Below are the effective electron mass, effective hole mass and density of 7 crystals of two elements. All values come from calculations with rVV10 in the unnamed code.

```
crystal  structure  electron mass (mₑ)  hole mass (mₑ)  density (g/cm³)
InS           R-3m                0.09             0.1             4.44
BiI           C2/m                0.14             0.4             6.76
Ga2Se5        C2/m                0.17             0.8             4.92
SnO           Cmce                0.30             1.0             5.96
Se2C          Pnma                1.12             1.0             3.34
C5Br4       P2_1/c                1.23             1.5             3.34
CS2           Pa-3                1.98             1.5             1.65
```

Crystals with a larger effective electron mass tend to have a lower density, though not without exception. Compare SnO with InS: the effective electron mass is larger for SnO (0.30 mₑ) than for InS (0.09 mₑ), while the density of SnO (5.96 g/cm³) is higher than that of InS (4.44 g/cm³). This is an exception to the tendency. The 3 crystals that contain carbon have a mean density of 2.78 g/cm³. For the others, the mean is 5.52 g/cm³.